This memo covers 10 point defects in crystals that contain nitrogen. Their maximum atomic spin moment and gap between filled and empty levels come from PBE+D3(BJ) calculations run in CP2K and are given in the table that follows. Keep in mind that the geometries come from an earlier relaxation with PBEsol.

```
crystal	crystal structure	defect	max. spin moment of an atom (μB)	gap between filled and empty levels (eV)
Mg3NF3	Pm-3m	F vacancy, cell of 27 atoms	0.288	0.259
InAlN2	Cm	In vacancy (site 1 of 3), cell of 35 atoms	0.725	0.140
Al2GaN3	P3m1	Hg-doped, cell of 24 atoms	0.323	0.000
AlAsN2O	Cc	Hg-doped, cell of 30 atoms	0.402	0.278
MgSnN2	R3m	C-doped, cell of 28 atoms	0.829	0.000
BaSi6N8	Imm2	12.5% C	0.777	0.463
Si3N4	P6_3/m	3.12% C	0.772	1.205
Al2GaIn3N6	Cm	C-doped, cell of 48 atoms	0.410	0.000
GaInN2	P-4m2	Ga vacancy, cell of 31 atoms	0.660	0.167
Ge3N4	I-43d	Ge vacancy, cell of 27 atoms	0.769	0.171
```

Of the crystals listed, C-doped MgSnN2 has the largest maximum atomic spin moment (0.829 μB) and the F vacancy in Mg3NF3 has the smallest maximum atomic spin moment (0.288 μB). In this table, maximum atomic spin moment and gap between filled and empty levels show no clear relation to each other. Splitting the table by whether the crystals contain aluminium gives a mean maximum atomic spin moment of 0.465 μB for those 4 crystals and 0.682 μB for the rest. Si3N4 with 3.12% C and the Ge vacancy in Ge3N4 have nearly the same maximum atomic spin moment (0.772 μB and 0.769 μB), but clearly different gap between filled and empty levels: 1.205 eV against 0.171 eV.